**Films that contain chlorine, calculated surface energy, electron affinity, mean nearest-neighbour distance and minimum direct gap**

The table below lists the surface energy, electron affinity, mean nearest-neighbour distance and minimum direct gap of 8 films that contain chlorine, calculated with PBE in Quantum ESPRESSO 7.5.

| crystal | crystal structure | film | surface energy (J/m²) | electron affinity (eV) | mean nearest-neighbour distance (Å) | minimum direct gap (eV) |
|---|---|---|---|---|---|---|
| BaBrCl(100) | P4/nmm | 4.9 Å | 0.1 | 2.2 | 3.124 | 5.309 |
| TlCl(001) | rock salt | 6.5 Å | 0.0 | 2.2 | 2.969 | 3.420 |
| CsAgCl2(001) | Cmcm | 8.7 Å | 0.1 | 2.8 | 2.810 | 2.712 |
| AgCl(001) | rock salt | 14.0 Å | 0.1 | 4.5 | 2.781 | 2.299 |
| CsGeCl3(11-20) | R3m | 11.6 Å | 0.1 | 3.0 | 2.630 | 2.815 |
| Cd2AsCl(11-20) | P3m1 | 4.5 Å | 0.1 | 3.7 | 2.564 | 2.037 |
| CuBiSCl2(100) | Cmcm | 6.0 Å | 0.2 | 4.5 | 2.423 | 1.353 |
| CsClO4(001) | F-43m | 8.1 Å | 0.1 | 1.7 | 1.784 | 5.371 |

The minimum direct gap ranged from 1.353 eV for CuBiSCl2(100) to 5.371 eV for CsClO4(001). As a rule, where the electron affinity was larger, the minimum direct gap was smaller. AgCl(001) and Cd2AsCl(11-20) went against this trend. AgCl(001) had the larger electron affinity of the two (4.5 eV against 3.7 eV), yet its minimum direct gap was larger: 2.299 eV against 2.037 eV.